The table collects calculated band gaps for 6 crystals that contain magnesium. The method was PBE+D3(BJ), and the program SIESTA 5.4.2. The crystal structures had been relaxed beforehand with another method, r2SCAN. The column for mean atomic mass is included for comparison. It is fixed by the formula rather than obtained from the calculations.

| crystal | mean atomic mass (u) | band gap (eV) |
|---|---|---|
| MgZnSe2 (P3m1) | 62 | 1.873 |
| MgGeP2 (Pna2_1) | 40 | 1.440 |
| MgZnAl2Ga2O8 (Imm2) | 29 | 3.695 |
| MgAlGaO4 (Imma) | 26 | 4.042 |
| MgZnSiO4 (Imma) | 26 | 3.266 |
| CaMgSi2O6 (C2/c) | 22 | 5.234 |

On the whole, the band gap is smaller where the mean atomic mass is higher, though the tendency is not without exceptions. Not every pair fits, however. For MgZnSe2 and MgGeP2 the mean atomic mass is 62 u and 40 u, and the band gap is 1.873 eV and 1.440 eV, so the higher mean atomic mass here goes with the larger band gap. The largest band gap in the table belongs to CaMgSi2O6, at 5.234 eV, and the smallest to MgGeP2, at 1.440 eV.

It should be borne in mind that such calculations say nothing about whether each of these crystals can be prepared. Some are known only on paper.